## Crystals of space group R3 that contain oxygen: effective electron mass and band gap

Below are effective electron mass and band gap of 7 crystals of space group R3 that contain oxygen. None of the values is measured. They were computed in CP2K 2026.2 with PBE. Structure relaxation used a different method: PBEsol. The mean atomic mass is not a calculated result. It follows from the formula. Whether each crystal can be made is not shown here. Some are purely hypothetical.

| crystal | electron mass (mₑ) | mean atomic mass (u) | band gap (eV) |
|---|---|---|---|
| LiHf2BiO6 | 0.612 | 66.9 | 3.13 |
| La3ScO6 | 0.799 | 55.8 | 3.72 |
| LaLuSc2O6 | 1.468 | 50.0 | 4.38 |
| Na2TaNbO6 | 0.626 | 41.6 | 2.64 |
| Li2VBiO6 | 1.112 | 37.0 | 1.15 |
| Sc3InO6 | 0.617 | 34.6 | 4.03 |
| ScAl2InO6 | 0.418 | 31.0 | 3.51 |

No crystal here exceeds LaLuSc2O6 in band gap, at 4.38 eV. None falls below Li2VBiO6, at 1.15 eV. Knowing the effective electron mass of a crystal here says little about its band gap. Compare Na2TaNbO6 and Sc3InO6. Their effective electron masses are 0.626 mₑ and 0.617 mₑ, nearly equal. Their band gaps are 2.64 eV and 4.03 eV, clearly apart. Mean band gap: 3.91 eV for the 4 crystals that contain scandium, 2.31 eV for all others.